Using FLEUR at the WC level, we have calculated the net spin moment per atom and density of states near the Fermi level of 7 films with (110) faces that contain platinum. The results are collected in the table below. The calculations employ structures relaxed in advance with PBEsol.

| crystal | crystal structure | film | net moment per atom (μB) | DOS within 0.2 eV of the Fermi level (states/eV per atom) |
|---|---|---|---|---|
| FeNiPt2(110) | – | 8 Å, Ni at the surface | 1.12 | 0.86 |
| Ni5Pd3Pt2(110) | – | 9 Å, Pt at the surface | 0.54 | 1.63 |
| Co3PdPt2(110) | – | 11 Å, Pd at the surface | 1.14 | 1.28 |
| Ni2Pt(110) | – | 7 Å, Pt at the surface | 0.52 | 1.77 |
| CoPt(110) | – | 11 Å, Pt at the surface | 1.15 | 1.26 |
| AlCo3Pt2(110) | – | 11 Å, Al at the surface | 0.84 | 1.31 |
| Fe2NiPt(110) | Pmmm | 4.2 Å | 1.78 | 1.15 |

The density of states near the Fermi level and the net spin moment per atom broadly move in opposite directions: where the former is higher, the latter is usually smaller. One exception is CoPt(110) relative to FeNiPt2(110). The density of states near the Fermi level is 1.26 states/eV per atom for CoPt(110) and 0.86 states/eV per atom for FeNiPt2(110), but the net spin moment per atom of CoPt(110), 1.15 μB, is larger than the 1.12 μB of FeNiPt2(110).